# Nitrogen-doped crystals: gap between filled and empty levels, substitution energy, change in volume per atom and distance to the site's neighbours

Using the unnamed code with PBEsol, the gap between filled and empty levels, substitution energy, change in volume per atom and distance to the site's neighbours were calculated for 16 nitrogen-doped crystals, and the results are collected below.

| crystal | crystal structure | defect | gap between filled and empty levels (eV) | substitution energy (eV) | change in volume (%) | mean distance to neighbours (Å) |
|---|---|---|---|---|---|---|
| NaInRe2O8 | I-4 | N-doped, cell of 24 atoms | 0.000 | 3.31 | -13.286 | 1.74 |
| AlGa7As8 | Pm | N-doped, cell of 32 atoms | 0.103 | 0.78 | -4.030 | 2.04 |
| AgSbS | Pnma | N-doped, cell of 24 atoms | 0.000 | 2.49 | -3.829 | 2.13 |
| MgCdSeS | Pmm2 | N-doped, cell of 32 atoms | 0.000 | 3.54 | -3.128 | 2.09 |
| HgS | zinc blende | N-doped, cell of 32 atoms | 0.000 | 3.29 | -2.906 | 2.18 |
| CaC2 | C2/m | N-doped, cell of 24 atoms | 0.000 | -1.71 | -1.492 | 1.19 |
| Zn2BiSbO6 | R-3 | N-doped, cell of 30 atoms | 0.000 | 4.25 | -1.445 | 1.99 |
| SiGe | P-6m2 | N-doped, +0.8% biaxial strain in the (0001) plane, cell of 36 atoms | 0.000 | 1.60 | -0.539 | 2.14 |
| TiSiC2 | P3m1 | N-doped, cell of 48 atoms | 0.000 | -2.65 | -0.453 | 1.95 |
| VTlO3 | Pbcm | N-doped, cell of 40 atoms | 0.357 | 4.79 | -0.404 | 1.74 |
| ZnSe2O5 | Pbcn | N-doped, cell of 32 atoms | 0.038 | 4.04 | 0.157 | 1.82 |
| GeO2 | P3_121 | N-doped, cell of 27 atoms | 1.048 | 4.65 | 0.177 | 1.84 |
| SrTiO3 | cubic perovskite | N-doped, cell of 40 atoms | 0.000 | 5.35 | 0.528 | 1.95 |
| Ba2ZrSnO6 | P4/mmm | N-doped, cell of 40 atoms | 0.287 | 5.29 | 0.556 | 2.11 |
| SiGeO4 | C222_1 | N-doped, cell of 24 atoms | 0.852 | 5.01 | 0.672 | 1.77 |
| TiO2 | Pbcn | N-doped, cell of 24 atoms | 0.715 | 5.01 | 0.964 | 2.00 |

Among the crystals listed, N-doped SrTiO3 has the highest substitution energy (5.35 eV) and N-doped TiSiC2 the lowest (-2.65 eV). Crystals with a higher substitution energy tend to have a larger change in volume per atom as well. N-doped NaInRe2O8 and N-doped TiSiC2 run against this tendency. The substitution energy of N-doped NaInRe2O8 is higher (3.31 eV against -2.65 eV), yet its change in volume per atom is smaller (-13.286 % against -0.453 %). Separating the table into the 9 crystals that contain oxygen and the rest gives mean values of substitution energy of 4.63 eV and 1.05 eV, respectively.

Only neutral defects are treated here, and the energies assume exchange of atoms with the pure elements.